The density of states near the Fermi level, lattice parameter c and density of 6 crystals of space group P6/mmm are listed in the table below. All values were calculated at the vdW-DF-C09 level with SIESTA.

| crystal | DOS within 0.2 eV of the Fermi level (states/eV per atom) | c (Å) | density (g/cm³) |
|---|---|---|---|
| AlB2 | 0.124 | 3.283 | 3.113 |
| LaIr5 | 1.294 | 4.288 | 17.375 |
| YGa2 | 0.438 | 4.015 | 6.204 |
| BaSi2 | 0.611 | 4.945 | 4.308 |
| LaPd5 | 0.809 | 4.416 | 10.362 |
| LaCu5 | 0.667 | 4.045 | 8.343 |

Of all entries, LaIr5 shows the highest density (17.375 g/cm³) and AlB2 the lowest (3.113 g/cm³). Crystals with a higher density of states near the Fermi level tend to have a higher density as well. Contrary to this tendency, BaSi2 has a higher density of states near the Fermi level than YGa2 (0.611 states/eV per atom against 0.438 states/eV per atom), while its density is lower (4.308 g/cm³ against 6.204 g/cm³).